## Crystals that contain niobium compared by Young's modulus, maximum zone-centre phonon frequency without LO shift and bulk modulus

For 7 crystals that contain niobium we tabulate the Young's modulus, maximum zone-centre phonon frequency without LO shift and bulk modulus. These are computed results, obtained with MACE-MPA-0 using MACE. The mean atomic mass is simply read off from the formula of each crystal, not obtained from the calculations.

| crystal | structure | mean atomic mass (u) | Young's modulus (GPa) | max. phonon at Γ, no LO shift (cm⁻¹) | bulk modulus (GPa) |
|---|---|---|---|---|---|
| Nb2Cd3Sb4 | P-43m | 112.23 | 43 | 158.90 | 57.1 |
| BaZrNbPbO6 | Pmmm | 62.47 | 149 | 603.97 | 155.4 |
| HfTaNb2Si8 | Imm2 | 64.16 | 231 | 406.08 | 172.6 |
| NbVO4 | P-42_1m | 34.64 | 210 | 780.28 | 185.8 |
| Ti3NbB4 | Pm | 34.97 | 402 | 620.69 | 227.7 |
| Hf3NbO8 | Pm-3m | 63.03 | 277 | 663.55 | 263.6 |
| HfNbCr2N2 | P4mm | 67.23 | 312 | 493.74 | 265.1 |

As a general trend, a crystal with a higher mean atomic mass tends to have a lower maximum zone-centre phonon frequency without LO shift. Compare Hf3NbO8 with BaZrNbPbO6. The mean atomic mass is 63.03 u for Hf3NbO8 and 62.47 u for BaZrNbPbO6, so Hf3NbO8 has the higher mean atomic mass, but its maximum zone-centre phonon frequency without LO shift is higher: 663.55 cm⁻¹ against 603.97 cm⁻¹. These results do not tell us which of the crystals can be made. Some of them exist only on paper.